We calculated the density, net spin moment per atom and volume per atom of 10 crystals that contain manganese with vdW-DF-cx in VASP 6.6.1, and the results are listed below.

| crystal | structure | density (g/cm³) | net moment per atom (μB) | volume per atom (Å³) |
|---|---|---|---|---|
| BaMn2Sn2 | I4/mmm | 6.566 | 0.000 | 24.5 |
| TaMnAlRu | F-43m | 10.921 | 0.233 | 13.8 |
| MnAl | CsCl type | 5.467 | 0.911 | 12.4 |
| MnCoRuSi | F-43m | 8.548 | 1.000 | 11.8 |
| MnFeCoNi | Pmmm | 9.099 | 1.026 | 10.4 |
| MnCo3Ni3Pt | P-4m2 | 11.128 | 1.139 | 11.2 |
| MnCo2Si | Heusler | 7.711 | 1.249 | 10.8 |
| MnFe2Co2Ni7 | P-4m2 | 8.970 | 1.320 | 10.7 |
| MnFe2Co | Pmmm | 8.562 | 1.980 | 10.9 |
| Mn2Fe4CoNi | Pmmm | 8.433 | 2.017 | 11.1 |

The net spin moment per atom ranges from 0.000 μB for BaMn2Sn2 up to 2.017 μB for Mn2Fe4CoNi. The volume per atom and the net spin moment per atom mostly pull in opposite directions here: a larger volume per atom usually comes with a smaller net spin moment per atom. Mn2Fe4CoNi goes against this: its volume per atom is larger than that of MnFeCoNi (11.1 Å³ against 10.4 Å³), yet its net spin moment per atom is larger (2.017 μB against 1.026 μB). With volume per atom values of 11.2 Å³ and 11.1 Å³, MnCo3Ni3Pt and Mn2Fe4CoNi are hard to tell apart, but their net spin moment per atom of 1.139 μB and 2.017 μB sets them clearly apart. On average, the net spin moment per atom is 1.390 μB for the 7 crystals that contain cobalt and 0.381 μB for the rest.